# Minimum optical phonon frequency, longitudinal speed of sound, heat capacity at 300 K and mean nearest-neighbour distance of crystals that contain gallium

Below are minimum optical phonon frequency, longitudinal speed of sound, heat capacity at 300 K and mean nearest-neighbour distance for 9 crystals that contain gallium. These are calculated values, obtained with PET-OMAD-S in UPET.

| crystal | min. optical phonon at Γ (cm⁻¹) | longitudinal speed of sound (km/s) | isobaric heat capacity at 300 K (J/(K·mol of atoms)) | mean nearest-neighbour distance (Å) |
|---|---|---|---|---|
| AlGa2As3 (P3m1) | 53 | 4.902 | 23.0 | 2.45 |
| Ga2HgS4 (I-4) | 57 | 3.697 | 22.7 | 2.32 |
| Ga4SbAs2P (P-42m) | 70 | 4.654 | 23.2 | 2.44 |
| Ga2S3 (Cc) | 70 | 4.250 | 22.5 | 2.25 |
| GaCuS2 (I-42d) | 78 | 5.355 | 22.6 | 2.27 |
| Y3GaN4 (P-4m2) | 91 | 5.616 | 20.0 | 2.16 |
| GaBP2 (R3m) | 114 | 7.163 | 19.4 | 2.07 |
| Al2GaInN4 (P-42m) | 141 | 7.495 | 17.3 | 1.95 |
| TiGa (P4/mmm) | 193 | 5.505 | 23.6 | 2.77 |

The mean nearest-neighbour distance ranges from 1.95 Å for Al2GaInN4 to 2.77 Å for TiGa. Crystals with a higher heat capacity at 300 K mostly have a larger mean nearest-neighbour distance as well. Ga4SbAs2P and AlGa2As3 go against this tendency. Ga4SbAs2P has the higher heat capacity at 300 K of the two (23.2 J/(K·mol of atoms) against 23.0 J/(K·mol of atoms)). Yet its mean nearest-neighbour distance is smaller: 2.44 Å against 2.45 Å.